## Nickel interstitials: maximum shift of a host atom and density of states near the Fermi level

The table lists the maximum shift of a host atom and density of states near the Fermi level of 7 nickel interstitials. All values were calculated with PBEsol in the unnamed plane-wave code.

| crystal | crystal structure | defect | max. shift of a host atom (Å) | DOS within 0.4 eV of the Fermi level (states/eV per atom) |
|---|---|---|---|---|
| Ti6Ni16Ge7 | Fm-3m | Ni interstitial, cell of 30 atoms | 0.49 | 0.669 |
| NiS | R3m | Ni interstitial, cell of 31 atoms | 0.39 | 0.523 |
| Hf2Ni2Si3 | Cmcm | Ni interstitial, cell of 29 atoms | 0.36 | 0.402 |
| BaSi2 | CdI2 type | Ni interstitial, cell of 55 atoms | 0.63 | 0.361 |
| NiPdGe2 | Pmn2_1 | Ni interstitial, cell of 33 atoms | 0.26 | 0.311 |
| NiPt3Si4 | Pm | Ni interstitial, cell of 33 atoms | 0.31 | 0.268 |
| Ni2PtIrSi4 | Pm | Ni interstitial, cell of 33 atoms | 0.23 | 0.262 |

The maximum shift of a host atom of the Ni interstitial in BaSi2 is the largest in this set, at 0.63 Å. At the other end, the Ni interstitial in Ni2PtIrSi4 has a maximum shift of a host atom of 0.23 Å. Crystals with a higher density of states near the Fermi level tend to have a larger maximum shift of a host atom. The trend is not strict. An example against the trend is the Ni interstitial in NiS. Its density of states near the Fermi level of 0.523 states/eV per atom exceeds the 0.361 states/eV per atom of the Ni interstitial in BaSi2. Its maximum shift of a host atom of 0.39 Å is nonetheless smaller than that of the Ni interstitial in BaSi2, which is 0.63 Å.